**Density of states near the Fermi level and work function of films that contain zirconium**

The table contains 10 films that contain zirconium. For each crystal it shows the density of states near the Fermi level and work function, calculated with optB88-vdW in CP2K. The structures used here are not relaxed with the same method. They were relaxed earlier with r2SCAN.

```
crystal          crystal structure    film  DOS within 0.2 eV of the Fermi level (states/eV per atom)  work function (eV)
ZrB2(10-11)                 P6/mmm   8.6 Å                                                      0.246                 4.4
ZrHfN2(11-20)                P-6m2   4.7 Å                                                      0.658                 3.9
ZrNbC2(11-20)                 R-3m   8.0 Å                                                      0.292                 3.8
ZrWSi2(010)                 Pmc2_1  10.0 Å                                                      0.556                 3.8
Zr2CN(11-20)                  R-3m   4.9 Å                                                      0.436                 3.6
MgZr(11-20)                   R-3m   9.1 Å                                                      0.893                 3.5
ZrTiN2(010)                   C2/m   4.7 Å                                                      0.613                 3.5
ZrHfTiN3(11-20)               P3m1   6.3 Å                                                      0.512                 3.4
Zr2NbCN2(010)                 Imm2   6.8 Å                                                      0.303                 3.2
ZrHf4N5(010)                  Immm   4.5 Å                                                      0.495                 3.1
```

The largest work function in the table belongs to ZrB2(10-11) (4.4 eV), and the smallest to ZrHf4N5(010) (3.1 eV). Knowing the density of states near the Fermi level of a crystal in this table does not tell us much about its work function. If we take the 6 crystals that contain nitrogen, their average work function is 3.5 eV. The remaining crystals average 3.9 eV.